**Minimum direct gap, density and volume per atom across crystals that contain oxygen**

Calculated values of the minimum direct gap, density and volume per atom are reported here for 11 crystals that contain oxygen. All calculations used PBE+D4 as implemented in VASP.

| crystal | structure | minimum direct gap (eV) | density (g/cm³) | volume per atom (Å³) |
|---|---|---|---|---|
| ZnO | wurtzite | 0.753 | 5.579 | 12.1 |
| GaInCu2O4 | P-3m1 | 0.958 | 6.242 | 12.5 |
| NaAuO | Cmme | 1.737 | 6.994 | 18.7 |
| Sr2AlSbO6 | Fm-3m | 2.063 | 5.857 | 11.9 |
| LaAl2BiO6 | R32 | 2.831 | 7.618 | 10.9 |
| Mg3ZnO4 | Pm-3m | 3.366 | 4.401 | 9.5 |
| LaAlO3 | cubic perovskite | 3.643 | 6.557 | 10.8 |
| Na6Se2ClO8F | Fm-3m | 3.807 | 2.803 | 15.7 |
| MgO | rock salt | 4.687 | 3.567 | 9.4 |
| SiO2 | rutile | 5.282 | 4.209 | 7.9 |
| SiO2 | P3_221 | 6.093 | 2.629 | 12.6 |

Crystals with a higher density tend to have a smaller minimum direct gap. The tendency does not hold for LaAl2BiO6 and ZnO. Although LaAl2BiO6 has a higher density (7.618 g/cm³, against 5.579 g/cm³ for ZnO), its minimum direct gap of 2.831 eV is larger than the 0.753 eV of ZnO.